The table lists work function and density of states near the Fermi level for 7 films that contain tin, calculated with LDA in CP2K 2026.2. Structural relaxation was done beforehand, with r2SCAN.

| crystal | crystal structure | film | work function (eV) | DOS within 0.2 eV of the Fermi level (states/eV per atom) |
|---|---|---|---|---|
| Ni3Ag2Sn2(010) | Cm | 8.0 Å | 4.784 | 0.66 |
| NiAg2Sn(100) | P4/nmm | 4.2 Å | 4.596 | 0.57 |
| Cu3Sn(0001) | P6_3/mmc | 4.2 Å | 4.761 | 0.50 |
| Cu2SnTe3(100) | Imm2 | 6.5 Å | 4.997 | 0.43 |
| SiSn2Pb(010) | P2_1/m | 6.7 Å | 4.722 | 0.39 |
| Si3Ge3Sn2C2(11-20) | R3m | 5.6 Å | 4.821 | 0.37 |
| CuAgSn(001) | I4/mmm | 18.9 Å | 4.720 | 0.32 |

No crystal here exceeds the density of states near the Fermi level of Ni3Ag2Sn2(010), which is 0.66 states/eV per atom, and none falls below that of CuAgSn(001), which is 0.32 states/eV per atom. In this table, the work function and the density of states near the Fermi level are not related in any clear way.